Using the unnamed code with PBEsol, the Drude plasma energy, product of resistivity and mean free path and minimum optical phonon frequency were calculated for each of 8 crystals of space group P4/mmm that contain germanium, and the table records the results.

```
crystal   Drude plasma energy (eV)  resistivity × mean free path (×10⁻¹⁶ Ω m²)  min. optical phonon at Γ (cm⁻¹)
Pt2SiGe                        6.7                                         8.5                           -36.70
TiVGe2                         3.2                                        13.2                            74.17
ZrTaGe2                        4.3                                        13.8                            70.18
HfVGe2                         3.3                                        14.3                            63.10
ZrVGe2                         3.1                                        15.6                            76.73
NbMoGe4                        3.6                                        21.3                           127.06
HfTiGe2                        2.5                                        33.6                            78.58
ZrHfSiGe                       2.6                                        36.2                            85.99
```

On the whole, the minimum optical phonon frequency was higher where the product of resistivity and mean free path was larger. For HfVGe2 compared with TiVGe2, the tendency was reversed. The product of resistivity and mean free path was 14.3 ×10⁻¹⁶ Ω m² against 13.2 ×10⁻¹⁶ Ω m², while the minimum optical phonon frequency was 63.10 cm⁻¹ against 74.17 cm⁻¹, so HfVGe2 had the larger product of resistivity and mean free path and still the lower minimum optical phonon frequency. At one end of the range stood NbMoGe4, with a minimum optical phonon frequency of 127.06 cm⁻¹, the highest minimum optical phonon frequency in the table. At the other end stood Pt2SiGe, with -36.70 cm⁻¹. A negative number in the phonon table did not mean a frequency below zero. It stood for an imaginary frequency, which told us that this form of the structure was not stable.